### Films with (010) faces that contain oxygen and their computed mean nearest-neighbour distance, ionisation energy and band gap

Here is what I got for 16 films with (010) faces that contain oxygen. The table lists their mean nearest-neighbour distance, ionisation energy and band gap, all calculated with PBEsol in Quantum ESPRESSO 7.5.

| crystal | crystal structure | film | mean nearest-neighbour distance (Å) | ionisation energy (eV) | band gap (eV) |
|---|---|---|---|---|---|
| SiO2(010) | Pna2_1 | 7.1 Å | 1.5846 | 8.0 | 3.611 |
| TaAlO4(010) | Pbcn | 11.3 Å | 1.8392 | 7.1 | 3.377 |
| KClO3(010) | P2_1/m | 5.6 Å | 1.7310 | 6.9 | 5.544 |
| LiBO2(010) | P2_1/c | 8.7 Å | 1.4864 | 6.4 | 5.279 |
| GaBSO2(010) | Ima2 | 18.0 Å | 1.6601 | 6.2 | 1.188 |
| TaNbO5(010) | Cm | 5.8 Å | 1.8694 | 6.2 | 2.427 |
| ZnCdO2(010) | Cm | 8.5 Å | 1.9826 | 5.9 | 0.776 |
| Y2HfSiO7(010) | Cm | 13.8 Å | 1.8519 | 5.6 | 3.914 |
| SiSnSO3(010) | – | 9 Å, S at the surface | 1.8339 | 5.5 | 1.175 |
| La2S2O(010) | Pnma | 6.1 Å | 2.4851 | 4.9 | 2.017 |
| Mg3ZnO4(010) | C2/m | 6.0 Å | 1.9931 | 4.8 | 1.555 |
| In2CuAuO4(010) | C2/m | 6.6 Å | 1.9716 | 4.7 | 0.230 |
| MgSnO2(010) | P2_1/m | 7.0 Å | 2.0226 | 4.6 | 1.740 |
| Ba2LaTaO6(010) | C2/m | 6.1 Å | 2.1270 | 4.6 | 2.297 |
| LaY3O6(010) | Cm | 7.3 Å | 2.1933 | 4.1 | 2.719 |
| CsO(010) | Immm | 9.5 Å | 2.1698 | 2.4 | 1.207 |

La2S2O(010) has the largest mean nearest-neighbour distance in the table at 2.4851 Å, and LiBO2(010) has the smallest mean nearest-neighbour distance at 1.4864 Å. In general, the ionisation energy goes down as the mean nearest-neighbour distance goes up. Where the mean nearest-neighbour distance is larger, the ionisation energy tends to be lower.

I'd point to La2S2O(010) and MgSnO2(010) as one exception. The mean nearest-neighbour distance is 2.4851 Å for La2S2O(010) and 2.0226 Å for MgSnO2(010), while the ionisation energy is 4.9 eV for La2S2O(010) and 4.6 eV for MgSnO2(010), so the ionisation energy of La2S2O(010) is higher despite its larger mean nearest-neighbour distance. Likewise, TaAlO4(010) has a larger mean nearest-neighbour distance than GaBSO2(010) (1.8392 Å compared with 1.6601 Å), and still its ionisation energy is higher, at 7.1 eV compared with 6.2 eV.